# Elastic constant C13 and elastic constant C11 of crystals that contain tin

Calculated elastic constant C13 and elastic constant C11 of 14 crystals that contain tin are given below. Method: MACE-MPA-0. Program: MACE 0.3.16.

\begin{tabular}{lrr}
\hline
crystal & C13 (GPa) & C11 (GPa) \\
\hline
HfZn2SnO6 (R3) & 70.5 & 277.30 \\
TiSnN2 (R-3m) & 62.5 & 237.65 \\
Ni2CuSn (P3m1) & 87.5 & 234.57 \\
Sr2SnPbO6 (P4/mmm) & 67.1 & 217.22 \\
Ni3Ag3Sn2 (R3m) & 80.2 & 153.65 \\
LaCeCu2Sn2 (P-3m1) & 45.9 & 138.65 \\
Ti3Fe3Sn2 (P-6m2) & 67.0 & 136.41 \\
Ge9Sn (R3m) & 39.2 & 120.20 \\
TiSnS (P3m1) & -4.3 & 98.04 \\
Ag2AuSn (P-6m2) & 55.2 & 78.28 \\
NbGe2Sn (P-4m2) & 54.8 & 65.64 \\
CaCu2SnSe4 (I-42m) & 41.1 & 60.26 \\
Li9Sn4 (P6\_3/mmc) & 3.6 & 54.45 \\
Na2InSn (P6\_3/mmc) & 11.8 & 32.02 \\
\hline
\end{tabular}

Elastic constant C13 ranges from -4.3 GPa for TiSnS to 87.5 GPa for Ni2CuSn. Crystals with a higher elastic constant C11 mostly have a higher elastic constant C13 as well. Against the tendency: elastic constant C11 237.65 GPa for TiSnN2 and 153.65 GPa for Ni3Ag3Sn2, elastic constant C13 62.5 GPa and 80.2 GPa. The elastic constant C13 of TiSnN2 is thus lower despite its higher elastic constant C11.